Calculated values of the lattice parameter a and band gap for 8 crystals of space group Imm2 are collected in the table. The calculations used PBE+D3 in SIESTA.

| crystal | a (Å) | band gap (eV) |
|---|---|---|
| Ba3In2S3O3 | 4.2547 | 0.638 |
| Al5P4N | 3.7226 | 0.562 |
| In3SbAsP | 4.4243 | 0.000 |
| ZnHg2Te3 | 4.5358 | 0.000 |
| Al3SbAsP | 4.1126 | 1.165 |
| Al3As2P | 3.9914 | 1.474 |
| Ga3SbAsP | 4.1200 | 0.180 |
| Ba3In2Se3O3 | 4.3047 | 0.356 |

ZnHg2Te3 has the largest lattice parameter a in the table, 4.5358 Å, and Al5P4N the smallest, 3.7226 Å. In most cases, a crystal with a larger lattice parameter a has a smaller band gap. Against this tendency, Al3SbAsP has a larger lattice parameter a than Al5P4N (4.1126 Å against 3.7226 Å) and still a larger band gap (1.165 eV against 0.562 eV).